Consider the 10 crystals that contain zinc in the table below, whose minimum optical phonon frequency and maximum zone-centre phonon frequency without LO shift have been obtained from SevenNet-0 calculations run in SevenNet 0.13.0. Unlike the other columns, the mean atomic mass needs no calculation of this kind, since it follows from the formula.

| crystal | structure | min. optical phonon at Γ (cm⁻¹) | max. phonon at Γ, no LO shift (cm⁻¹) | mean atomic mass (u) |
|---|---|---|---|---|
| HfZnN2 | P3m1 | 81 | 627.38 | 68 |
| Mg3ZnO4 | Cmmm | 149 | 547.19 | 25 |
| ZnBeS2 | I-42d | 105 | 525.51 | 35 |
| Zn5CuO6 | P3m1 | 44 | 516.04 | 41 |
| MgZnS2 | R-3m | 73 | 457.69 | 38 |
| ZnHgF4 | I4_1/amd | -174 | 397.93 | 57 |
| Ca2ZnF6 | Immm | -47 | 387.81 | 29 |
| MgZn2CdS4 | P3m1 | 46 | 331.58 | 49 |
| Sr2Mn2ZnSn3 | I4mm | 33 | 201.92 | 88 |
| Zn2PbTe2Se | Cm | 14 | 176.14 | 112 |

The minimum optical phonon frequency is highest for Mg3ZnO4, at 149 cm⁻¹, and lowest for ZnHgF4, at -174 cm⁻¹. There is a general tendency for the minimum optical phonon frequency to be higher in crystals whose maximum zone-centre phonon frequency without LO shift is higher, even if not every pair follows it. ZnHgF4 and Sr2Mn2ZnSn3 go against this tendency. ZnHgF4 has the higher maximum zone-centre phonon frequency without LO shift (397.93 cm⁻¹ against 201.92 cm⁻¹), yet its minimum optical phonon frequency is lower: -174 cm⁻¹ against 33 cm⁻¹. Among the crystals, 3 contain magnesium. Their mean minimum optical phonon frequency is 89 cm⁻¹, against 8 cm⁻¹ for the others. Before reading the table further, recall the convention used for phonon frequencies. A negative value stands for an imaginary frequency, so any crystal showing one cannot be stable in the structure that was computed.